# Calculated maximum gap near the Fermi level, maximum shift of a host atom and defect formation energy for point defects in crystals that contain aluminium

The table below lists the maximum gap near the Fermi level, maximum shift of a host atom and defect formation energy of 18 point defects in crystals that contain aluminium, all calculated with r2SCAN in the unnamed code.

| crystal | crystal structure | defect | max. gap near the Fermi level (eV) | max. shift of a host atom (Å) | defect formation energy (eV) |
|---|---|---|---|---|---|
| LiAlO2 | R-3m | Li vacancy, cell of 63 atoms | 7.48 | 0.09 | 5.38 |
| Y3Sc2Al3O12 | Ia-3d | Sc-on-Al antisite, cell of 80 atoms | 5.09 | 0.19 | -0.35 |
| Al3GaO6 | R3 | Al vacancy (site 3 of 3), cell of 39 atoms | 4.75 | 0.39 | 12.83 |
| ScAlO3 | R3c | Sc vacancy, cell of 39 atoms | 4.23 | 0.19 | 13.66 |
| YAlO3 | R32 | Y vacancy, cell of 39 atoms | 4.06 | 0.75 | 11.36 |
| Al2Ga2GeO8 | C2/m | O interstitial, cell of 40 atoms | 3.57 | 0.58 | 2.65 |
| Na7Al3O8 | P-1 | Na vacancy (site 4 of 7), cell of 35 atoms | 3.52 | 0.31 | 3.98 |
| ZnAlGaSe4 | I-4 | Ga-on-Al antisite, cell of 35 atoms | 2.42 | 0.03 | 0.76 |
| GaAlN2 | P-4m2 | N vacancy (next to 2 Al and 2 Ga), cell of 31 atoms | 2.32 | 0.07 | 5.08 |
| Mg3AlGaO6 | R3m | Al interstitial, cell of 45 atoms | 1.93 | 1.32 | 2.58 |
| AlGa2N3 | Imm2 | Al vacancy, cell of 29 atoms | 1.56 | 0.25 | 9.40 |
| ScAlN2 | P4/mmm | Al vacancy, cell of 31 atoms | 1.05 | 0.25 | 6.71 |
| Al6Sb3AsP2 | Pmm2 | Al vacancy (site 1 of 6), cell of 23 atoms | 1.04 | 0.12 | 4.70 |
| Al2Ga4P5N | C2 | Al interstitial, cell of 37 atoms | 0.86 | 0.31 | 3.38 |
| Al2SbP | P3m1 | Sb-on-P antisite, cell of 36 atoms | 0.79 | 0.22 | 0.73 |
| Sr6AlGaN6 | P-6 | H interstitial, cell of 29 atoms | 0.72 | 0.32 | 0.06 |
| Al2GaInN4 | Cm | Ga vacancy (site 2 of 2), cell of 31 atoms | 0.59 | 0.23 | 7.29 |
| AlIn5As6 | Cm | As vacancy (site 3 of 6), cell of 35 atoms | 0.53 | 0.94 | 3.45 |

The largest maximum shift of a host atom here belongs to the Al interstitial in Mg3AlGaO6, at 1.32 Å. The smallest maximum shift of a host atom belongs to the Ga-on-Al antisite in ZnAlGaSe4, at 0.03 Å. As far as this table goes, the maximum shift of a host atom doesn't follow the maximum gap near the Fermi level in any consistent way. The defects are neutral, and their energies refer to atoms exchanged with the pure elements.